# Crystals of three elements: calculated longitudinal speed of sound and density of states near the Fermi level

The following table gives longitudinal speed of sound and density of states near the Fermi level for 6 crystals of three elements. The values were obtained with PBE, as implemented in VASP 6.6.1.

| crystal | longitudinal speed of sound (km/s) | DOS within 0.2 eV of the Fermi level (states/eV per atom) |
|---|---|---|
| NaAuHg (P-6m2) | 2.04 | 0.29 |
| Al3NiAg2 (P4/mmm) | 4.71 | 0.29 |
| TaNbGe2 (P4/mmm) | 4.85 | 0.70 |
| Ta2OsMo (Heusler) | 5.21 | 0.27 |
| GeSnN2 (R-3m) | 5.81 | 0.28 |
| Si2SnC3 (Imm2) | 8.77 | 0.25 |

- As a tendency, the density of states near the Fermi level is lower for the crystals with a higher longitudinal speed of sound.
- TaNbGe2 does not follow this tendency: its longitudinal speed of sound is higher than that of NaAuHg (4.85 km/s compared with 2.04 km/s), yet its density of states near the Fermi level is higher (0.70 states/eV per atom compared with 0.29 states/eV per atom).
- In this set, Si2SnC3 has the lowest density of states near the Fermi level, 0.25 states/eV per atom, and TaNbGe2 the highest, 0.70 states/eV per atom.